# Volume per atom and band gap of crystals of space group P3m1

Here you will find calculated values of the volume per atom and band gap for 10 crystals of space group P3m1. The calculations were done with MS2 in GPAW 26.7.0. Unlike the other columns, the mean atomic mass was not calculated but taken from the formula of each crystal.

<table>
<tr><th>crystal</th><th>volume per atom (Å³)</th><th>band gap (eV)</th><th>mean atomic mass (u)</th></tr>
<tr><td>BaAlGeH</td><td>21.34</td><td>0.9</td><td>59.49</td></tr>
<tr><td>SrGaSiH</td><td>18.83</td><td>0.8</td><td>46.61</td></tr>
<tr><td>Al2InSb2As</td><td>28.81</td><td>0.7</td><td>81.20</td></tr>
<tr><td>GaAlSb2</td><td>28.87</td><td>0.5</td><td>85.06</td></tr>
<tr><td>In2AsP</td><td>26.85</td><td>0.5</td><td>83.88</td></tr>
<tr><td>Al2GaSbP2</td><td>23.28</td><td>0.5</td><td>51.23</td></tr>
<tr><td>GaInN2</td><td>13.63</td><td>0.3</td><td>53.14</td></tr>
<tr><td>Hg3Te2Se</td><td>32.67</td><td>0.0</td><td>155.99</td></tr>
<tr><td>Ga6SbAs5</td><td>23.89</td><td>0.0</td><td>76.23</td></tr>
<tr><td>GaInAs2</td><td>25.56</td><td>0.0</td><td>83.60</td></tr>
</table>

Hg3Te2Se has the largest volume per atom in this set, 32.67 Å³, while GaInN2 has the smallest, 13.63 Å³. Looking at the mean atomic mass and the volume per atom side by side, the two tend to rise together. Not every pair follows the trend. BaAlGeH, whose mean atomic mass is higher than that of Al2GaSbP2 (59.49 u versus 51.23 u), has a volume per atom of 21.34 Å³, which is smaller than the 23.28 Å³ found for Al2GaSbP2.